Here are 13 crystals that contain hafnium with their band gap and effective electron mass. These values come from PBE calculations run in CP2K 2026.2. Before these calculations, the structures had been relaxed with a different method, PBEsol. Keep in mind that the mean atomic mass comes from the formula, not from the calculations.

| crystal | structure | band gap (eV) | mean atomic mass (u) | electron mass (mₑ) |
|---|---|---|---|---|
| HfGeO4 | P-6m2 | 4.33 | 52.52 | 0.77 |
| Sr2ZrHfO6 | Pmma | 3.83 | 54.09 | 0.60 |
| HfSi2Ge4SnO16 | C2/m | 2.03 | 37.49 | 0.30 |
| HfGe3O8 | Immm | 1.64 | 43.70 | 0.27 |
| HfGeO4 | P2_12_12 | 3.13 | 52.52 | 0.45 |
| Hf3SiGe2N8 | Pm | 1.97 | 58.63 | 0.42 |
| ZrHfPb2O6 | P4mm | 2.18 | 78.01 | 0.32 |
| HfGeO4 | P-4m2 | 1.14 | 52.52 | 0.25 |
| Hf3TiO8 | Cmmm | 1.78 | 59.28 | 1.41 |
| Hf2SiSnO8 | Cmm2 | 2.86 | 52.65 | 0.47 |
| HfSn3O8 | Pmmm | 0.96 | 55.22 | 0.19 |
| Hf3Si2GeSn2O16 | Pmm2 | 2.12 | 48.24 | 0.34 |
| NaLuHf2O6 | Pmm2 | 3.21 | 65.09 | 0.44 |

In this set, Hf3TiO8 has the largest effective electron mass, 1.41 mₑ, and HfSn3O8 the smallest, 0.19 mₑ. On the whole, effective electron mass and band gap rise together here. Where the effective electron mass is larger, the band gap is usually larger as well. Compare Hf3TiO8 with NaLuHf2O6. Although Hf3TiO8 has the larger effective electron mass, 1.41 mₑ against 0.44 mₑ, its band gap of 1.78 eV is smaller than that of NaLuHf2O6, 3.21 eV.